**Calculated minimum direct gaps of crystals of three elements**

The table below gives minimum direct gaps for 9 crystals of three elements, calculated with SCAN using GPAW. The structures used here are not relaxed with the same method. They were relaxed earlier with PBE+D3(BJ). The mean atomic mass is included for reference. It follows from the formula and involves no calculation of the crystal.

```
crystal          mean atomic mass (u)  minimum direct gap (eV)
CdHgCl4 (P-4m2)                    76                     2.33
ZnHgCl4 (P-4m2)                    68                     2.61
HfTiS4 (P2/m)                      59                     0.53
Al2SeS (P-6m2)                     41                     2.71
CdSnO2 (P4mm)                      66                     1.28
WSeS (P-6m2)                       98                     0.95
Zr2Se3S (P-3m1)                    75                     1.17
Mo3SeS5 (Cm)                       59                     1.03
Hf2Se3S (P-3m1)                   104                     1.46
```

We see no clear connection between the mean atomic mass and the minimum direct gap of these crystals. Of the crystals in the table, 6 contain sulfur. Their minimum direct gap averages 1.31 eV, while the other crystals average 2.07 eV.